This table collects the calculated maximum zone-centre phonon frequency without LO shift, static permittivity, minimum direct gap and electronic permittivity of 7 crystals that contain lithium. VASP 6.6.1 serves for all calculations, which use PBE.

| crystal | max. phonon at Γ, no LO shift (cm⁻¹) | static relative permittivity | minimum direct gap (eV) | electronic relative permittivity |
|---|---|---|---|---|
| LiBC (P6_3/mmc) | 1164.95 | 17.1 | 1.4 | 11.7 |
| Li3As (P6_3/mmc) | 454.94 | 12.3 | 1.8 | 7.6 |
| LiNbWO6 (R3) | 941.29 | 44.0 | 2.8 | 5.7 |
| LiTaO3 (R-3) | 762.19 | 22.7 | 4.4 | 4.1 |
| Li6BrClO2 (P4/mmm) | 546.22 | 15.0 | 4.6 | 3.4 |
| LiCdPO4 (I-4) | 965.59 | 6.4 | 3.7 | 2.8 |
| Na3LiI4 (P-43m) | 252.38 | 4.6 | 3.8 | 2.7 |

The minimum direct gap and the electronic permittivity run in opposite directions: where the minimum direct gap is larger, the electronic permittivity is usually lower. The trend does not hold for LiTaO3 and LiCdPO4. Although the minimum direct gap of LiTaO3 is larger (4.4 eV against 3.7 eV), its electronic permittivity is higher (4.1 against 2.8). We find a further counterexample in Li6BrClO2 and Na3LiI4. With 4.6 eV, Li6BrClO2 has the larger minimum direct gap, while Na3LiI4 reaches 3.8 eV. The electronic permittivity of Li6BrClO2, however, is higher, at 3.4 compared with 2.7 for Na3LiI4.